**Data set: crystals of space group Cmce and their density and volume per atom**

Below are 12 crystals of space group Cmce. Their density and volume per atom were computed at the r2SCAN level with the unnamed plane-wave code.

| crystal | density (g/cm³) | volume per atom (Å³) |
|---|---|---|
| Ba | 3.33 | 68.48 |
| W | 15.91 | 19.19 |
| Ru | 11.56 | 14.52 |
| Zr | 6.04 | 25.07 |
| In | 6.58 | 28.97 |
| Se | 4.28 | 30.64 |
| K | 0.81 | 80.29 |
| Ga | 6.06 | 19.11 |
| Sr | 2.55 | 57.10 |
| Hf | 13.17 | 22.51 |
| Tl | 10.06 | 33.74 |
| Mg | 1.68 | 23.96 |

- The volume per atom and the density are roughly opposed here. A larger volume per atom generally comes with a lower density.
- Tl and Mg run against this tendency. Although Tl has the larger volume per atom (33.74 Å³, compared with 23.96 Å³ for Mg), its density of 10.06 g/cm³ is higher than the 1.68 g/cm³ of Mg.
- The atoms of Tl are heavier on average, 204.4 u against 24.3 u for Mg. This is why Tl is the denser crystal. Its larger volume per atom is not enough to change that. Density depends only on these two quantities.
- Next, compare W with Ru. This comparison also goes against the tendency. The volume per atom is 19.19 Å³ for W and 14.52 Å³ for Ru, so the volume per atom of W is larger. The density is 15.91 g/cm³ for W and 11.56 g/cm³ for Ru. Thus the density of W is higher than that of Ru.
- Here W has more volume per atom than Ru. One might therefore expect W to be less dense. But its atoms weigh 183.8 u on average, against 101.1 u for Ru. The extra mass more than offsets the extra volume.